Crystals that contain carbon: calculated mean nearest-neighbour distance and minimum optical phonon frequency

The table below summarises the mean nearest-neighbour distance and minimum optical phonon frequency of 15 crystals that contain carbon. All values were obtained from GFN1-xTB calculations performed in tblite 0.8.0.

| crystal | mean nearest-neighbour distance (Å) | min. optical phonon at Γ (cm⁻¹) |
|---|---|---|
| Ge5C3 (Amm2) | 2.0292 | -780.3 |
| Si6Ge7Sn2C (P3m1) | 2.3755 | -176.3 |
| Ge15C (Amm2) | 2.3913 | -117.7 |
| Ti3MoCN3 (Amm2) | 2.0566 | -114.0 |
| TaSi3Ge3C (P3m1) | 2.2384 | 42.2 |
| Si3Ge2PbC2 (Pmm2) | 2.1034 | 42.8 |
| Si3Ge3SnC (R3m) | 2.2069 | 46.2 |
| Ge4C (C2/m) | 2.1707 | 51.3 |
| GeSnC12 (R3m) | 1.6067 | 74.5 |
| Si4PbC5 (R3m) | 1.9412 | 78.6 |
| HfSi4C5 (Cm) | 1.9438 | 92.6 |
| TaSi5C6 (P31m) | 1.9470 | 129.0 |
| Si4GeC5 (I-4m2) | 1.9441 | 162.3 |
| SiC (Pmma) | 1.7917 | 166.1 |
| SiC2 (P3m1) | 1.7144 | 215.5 |

In broad terms, the mean nearest-neighbour distance tends to be smaller where the minimum optical phonon frequency is higher. TaSi3Ge3C and Ge5C3 run counter to this tendency. The minimum optical phonon frequency of TaSi3Ge3C (42.2 cm⁻¹) exceeds that of Ge5C3 (-780.3 cm⁻¹), whereas the mean nearest-neighbour distance of TaSi3Ge3C (2.2384 Å) is larger than that of Ge5C3 (2.0292 Å). Values of the mean nearest-neighbour distance range from 1.6067 Å for GeSnC12 to 2.3913 Å for Ge15C.

Imaginary phonon frequencies appear in the table as negative values. Their occurrence demonstrates that the structure is not stable in the form considered.